### A table of minimum direct gap, electron affinity and ionisation energy for films with (100) faces

We calculated the minimum direct gap, electron affinity and ionisation energy of 12 films with (100) faces with HSE06@PBE, using GPAW. The table shows the results. The crystal structures had been relaxed with LDA before these calculations.

```
crystal        crystal structure                    film  minimum direct gap (eV)  electron affinity (eV)  ionisation energy (eV)
ZrHfO4(100)                 Pmmn                   7.1 Å                    5.466                     1.5                   6.884
SiO2(100)               P4_12_12                   4.9 Å                    7.776                     2.2                   9.913
RbGaBrF3(100)                  –  7 Å, Br at the surface                    5.492                     2.3                   7.822
Zn3SeS2(100)                Imm2                   7.6 Å                    3.567                     3.1                   6.645
Li2LuCl5(100)               I4/m                   8.1 Å                    5.279                     3.3                   8.535
B3PN2(100)                  Imm2                   5.5 Å                    3.014                     3.8                   6.526
Ga2O3(100)                  C2/m                   5.9 Å                    4.154                     4.2                   8.328
GaAlP2(100)                P-4m2                  13.4 Å                    2.130                     4.3                   5.960
GaTlSe2(100)              I4/mcm                   3.9 Å                    1.539                     4.4                   5.932
SnO2(100)               I4_1/amd                   8.0 Å                    3.335                     5.0                   8.247
Mg2ZnO3(100)              P2_1/m                   5.1 Å                    2.625                     5.1                   7.729
GeO2(100)                 rutile                  11.0 Å                    4.038                     5.8                   9.813
```

Crystals with a larger minimum direct gap mostly have a higher ionisation energy as well. The tendency does not hold for RbGaBrF3(100) and GeO2(100). Although the minimum direct gap of RbGaBrF3(100) is larger (5.492 eV against 4.038 eV), its ionisation energy is lower (7.822 eV against 9.813 eV). SiO2(100) has the largest minimum direct gap in the table, 7.776 eV, and GaTlSe2(100) has the smallest, 1.539 eV.